For 10 crystals of space group P3m1 that contain germanium I ran CHGNet 0.3.0 calculations in the chgnet package to get the mean nearest-neighbour distance and density. The values are in the table. The mean atomic mass is fixed by the formula, so it is not part of the calculated results.

| crystal | mean atomic mass (u) | mean nearest-neighbour distance (Å) | density (g/cm³) |
|---|---|---|---|
| TiCo6Si3Ge3 | 54.12 | 2.374 | 7.2 |
| GeSn4C3 | 72.94 | 2.272 | 6.4 |
| Si2Ge9Sn | 69.05 | 2.480 | 4.8 |
| SiGe3 | 61.49 | 2.452 | 4.4 |
| Si2GeC | 35.20 | 2.059 | 4.0 |
| Si3Ge2Sn | 58.04 | 2.443 | 4.1 |
| MgGeO2 | 32.23 | 2.028 | 3.6 |
| Si3GeSnC3 | 38.95 | 1.984 | 4.6 |
| Si7GeC8 | 22.83 | 1.897 | 3.5 |
| Si3Ge | 39.22 | 2.384 | 3.1 |

As a rough rule, a higher mean atomic mass comes with a higher density in these crystals. Si2Ge9Sn and TiCo6Si3Ge3 do not fit the trend: mean atomic mass 69.05 u against 54.12 u, yet density 4.8 g/cm³ against 7.2 g/cm³, so the density of Si2Ge9Sn is lower. Si2Ge9Sn is the less dense of the two even though its atoms are heavier. The reason is that they take up more room, 24.085 Å³ per atom against 12.400 Å³ for TiCo6Si3Ge3. The same kind of break shows up for Si3Ge2Sn and Si3GeSnC3. With 58.04 u, Si3Ge2Sn has a higher mean atomic mass than Si3GeSnC3 with 38.95 u, but Si3Ge2Sn ends up with the lower density, 4.1 g/cm³ versus 4.6 g/cm³. Why is Si3Ge2Sn less dense than Si3GeSnC3 despite the heavier atoms? Its volume per atom is larger: 23.636 Å³ compared with 13.970 Å³. That accounts for it. I get the lowest density for Si3Ge (3.1 g/cm³) and the highest density for TiCo6Si3Ge3 (7.2 g/cm³).